Calculated band gap and mean nearest-neighbour distance of crystals of space group Cmcm that contain oxygen

For 9 crystals of space group Cmcm that contain oxygen, the table gives band gap and mean nearest-neighbour distance. The values come from r2SCAN calculations run in GPAW 26.7.0. Unlike the other columns, the mean atomic mass needs no calculation beyond the formula.

| crystal | band gap (eV) | mean atomic mass (u) | mean nearest-neighbour distance (Å) |
|---|---|---|---|
| Cu2O | 0.691 | 47.7 | 1.868 |
| TaFeO4 | 1.012 | 50.1 | 1.866 |
| NaHO | 3.689 | 13.3 | 1.409 |
| MnSeO4 | 1.087 | 33.0 | 1.729 |
| CaIrS2O | 0.000 | 62.5 | 2.262 |
| VFeO4 | 0.855 | 28.5 | 1.752 |
| ZnPtO3 | 1.562 | 61.7 | 2.016 |
| CaSO4 | 6.970 | 22.7 | 1.627 |
| KTaO3 | 4.696 | 53.6 | 2.024 |

- On the whole, mean nearest-neighbour distance follows mean atomic mass: where the mean atomic mass is higher, the mean nearest-neighbour distance tends to be larger.
- TaFeO4 and Cu2O go against this: TaFeO4 has the higher mean atomic mass of the two (50.1 u against 47.7 u), yet its mean nearest-neighbour distance is smaller, 1.866 Å against 1.868 Å.
- CaIrS2O and NaHO mark the two ends of the range in mean nearest-neighbour distance, with 2.262 Å and 1.409 Å.